The table below covers 9 crystals that contain indium. For each one it gives the effective electron mass and band gap as I computed them with optB88-vdW in VASP 6.6.1.

```
crystal,structure,electron mass (mₑ),band gap (eV)
In4SeC2S,I-4,0.03,0.299
AlInCu2Te4,I-4,0.05,0.406
InBAsN,Amm2,0.18,0.710
InBN2,P-4m2,0.15,0.720
InBN2,R3m,0.16,0.812
In2CdO4,spinel,0.16,0.934
Al2InN3,I-4m2,0.21,1.711
ScInN2,R-3m,0.73,1.889
LuTa2InO8,P2,1.91,3.512
```

I see a tendency for a larger band gap to come with a larger effective electron mass, with a few entries that don't follow it. It doesn't hold for every pair. For InBN2 (R3m) I get a band gap of 0.812 eV and an effective electron mass of 0.16 mₑ, for InBAsN a band gap of 0.710 eV and an effective electron mass of 0.18 mₑ, so InBN2 (R3m) has the larger band gap but its effective electron mass is smaller.

Calculations of this kind don't tell you whether all of these crystals can actually be made, and some of them exist only on paper.